The table below lists the calculated minimum optical phonon frequency, elastic constant C33 and elastic constant C13 of 7 crystals that contain cadmium. All values were obtained with PW91 in SIESTA 5.4.2.

| crystal | min. optical phonon at Γ (cm⁻¹) | C33 (GPa) | C13 (GPa) |
|---|---|---|---|
| ZnCdAsCl (P-6m2) | -62.5 | 107 | 23 |
| HgCdTe2 (P3m1) | 19.5 | 63 | 25 |
| MgCdAsCl (P-6m2) | 19.9 | 106 | 20 |
| CdSe (wurtzite) | 27.8 | 82 | 37 |
| Cd3TeSeS (P3m1) | 28.8 | 74 | 33 |
| Mg2CdSb2 (P-3m1) | 61.9 | 67 | 26 |
| Mg2ZnCdO4 (P4mm) | 89.0 | 184 | 99 |

The minimum optical phonon frequency ranges from -62.5 cm⁻¹ for ZnCdAsCl to 89.0 cm⁻¹ for Mg2ZnCdO4. When the crystals are compared pairwise, the one with the higher elastic constant C13 mostly has the higher minimum optical phonon frequency too. Not every pair follows the rule. For CdSe the elastic constant C13 is 37 GPa and for Mg2CdSb2 it is 26 GPa, yet the minimum optical phonon frequency of CdSe (27.8 cm⁻¹) is lower than that of Mg2CdSb2 (61.9 cm⁻¹). Among the entries, 3 contain magnesium. Their mean minimum optical phonon frequency is 56.9 cm⁻¹, compared with 3.4 cm⁻¹ for the rest.

A few frequencies in this table may be negative. These are imaginary frequencies, and their presence means the structure would not remain stable in the form shown.